The table below lists the mean nearest-neighbour distance and surface energy of 9 films with (010) faces, calculated with PET-OMat-S in UPET.

```
crystal           crystal structure   film  mean nearest-neighbour distance (Å)  surface energy (J/m²)
Na2CdSnSe4(010)                C2/m  9.9 Å                                2.710                   0.27
Hf2Ta3C5(010)                  Immm  6.8 Å                                2.217                   1.41
Si3Ge4SnPbC(010)                 Cm  7.8 Å                                2.279                   0.51
FeAs2(010)                     Pnnm  9.0 Å                                2.337                   1.13
TaW2(010)                      Fmmm  4.6 Å                                2.622                   2.80
NiPtGe2(010)                 P2_1/m  5.4 Å                                2.391                   1.15
ZrSi(010)                      Pnma  3.8 Å                                2.560                   1.84
GeSnSb2Te5(010)                  Cm  9.3 Å                                2.905                   0.14
Co2Ge(010)                     Pnma  3.8 Å                                2.448                   1.53
```

The mean nearest-neighbour distance and the surface energy show no clear relation in this table. The highest surface energy in the table belongs to TaW2(010) (2.80 J/m²), the lowest to GeSnSb2Te5(010) (0.14 J/m²).